The following values of distance to the site's neighbours, change in volume per atom and maximum gap near the Fermi level were obtained from AM05 calculations in SIESTA for 8 point defects in crystals that contain cadmium.

```
crystal    crystal structure                                                              defect  mean distance to neighbours (Å)  change in volume (%)  max. gap near the Fermi level (eV)
CsCdF3                  R-3m   Sr-doped, +3% biaxial strain in the (111) plane, cell of 40 atoms                            3.002                -0.476                               3.055
Li2ZnCdP2                R3m  Al-doped, +2% biaxial strain in the (0001) plane, cell of 24 atoms                            2.490                 0.065                               1.008
CdS                    I-4m2   Hg-doped, +2% biaxial strain in the (001) plane, cell of 32 atoms                            2.578                 0.141                               0.954
Sr3CdF8                Pm-3m                                          Ca-doped, cell of 48 atoms                            2.420                 0.201                               5.210
MgZn2CdO4               Pmm2   In-doped, −3% biaxial strain in the (100) plane, cell of 32 atoms                            2.089                 0.598                               0.747
ZnCd5Se6                  R3                                          In-doped, cell of 24 atoms                            2.764                 1.555                               0.507
CdAs2                 I4_122                                                            6.25% Bi                            2.838                 1.767                               0.270
ZnCd2Te3                P3m1                                          In-doped, cell of 24 atoms                            2.956                 3.271                               0.411
```

Among these crystals, the maximum gap near the Fermi level of Ca-doped Sr3CdF8 is the largest, at 5.210 eV. That of CdAs2 with 6.25% Bi is the smallest, at 0.270 eV. Crystals with a larger maximum gap near the Fermi level tend to have a smaller change in volume per atom. One exception concerns Ca-doped Sr3CdF8 and Al-doped Li2ZnCdP2. The maximum gap near the Fermi level is larger for Ca-doped Sr3CdF8 (5.210 eV) than for Al-doped Li2ZnCdP2 (1.008 eV), while the change in volume per atom of Ca-doped Sr3CdF8, at 0.201 %, is larger than that of Al-doped Li2ZnCdP2, at 0.065 %. The mean maximum gap near the Fermi level is 0.668 eV for the 4 crystals that contain zinc and 2.372 eV for the others.